The table lists density, lattice parameter a and formation energy for 16 crystals with the rock-salt structure, calculated with PBE in Quantum ESPRESSO. The mean atomic mass column follows directly from each formula and was not calculated.

| crystal | density (g/cm³) | a (Å) | mean atomic mass (u) | formation energy (eV/atom) |
|---|---|---|---|---|
| SrTe | 4.7 | 6.7127 | 107.6 | -1.748 |
| SnTe | 6.2 | 6.4072 | 123.2 | -0.291 |
| SnPb | 8.5 | 6.3359 | 163.0 | 0.152 |
| LuBi | 10.6 | 6.2178 | 192.0 | -0.747 |
| LaP | 5.1 | 6.0522 | 84.9 | -1.600 |
| GeTe | 6.1 | 6.0180 | 100.1 | -0.078 |
| AlIn | 4.8 | 5.7926 | 70.9 | 0.289 |
| GeSe | 5.6 | 5.6561 | 75.8 | -0.224 |
| LuSe | 9.5 | 5.6146 | 127.0 | -1.604 |
| InP | 5.7 | 5.5336 | 72.9 | -0.001 |
| LaN | 6.8 | 5.3127 | 76.5 | -1.312 |
| AlP | 2.9 | 5.0731 | 29.0 | -0.342 |
| NaH | 1.4 | 4.8344 | 12.0 | -0.192 |
| CdO | 7.8 | 4.7793 | 64.2 | -0.995 |
| LuN | 11.8 | 4.7334 | 94.5 | -1.911 |
| NbN | 8.2 | 4.4190 | 53.5 | -0.990 |

The lattice parameter a and the mean atomic mass largely follow each other: a larger lattice parameter a usually comes with a higher mean atomic mass. An exception: the lattice parameter a of AlIn is larger than that of LuN (5.7926 Å against 4.7334 Å), whereas its mean atomic mass is lower (70.9 u against 94.5 u). Of the crystals listed, SrTe has the largest lattice parameter a (6.7127 Å) and NbN the smallest lattice parameter a (4.4190 Å).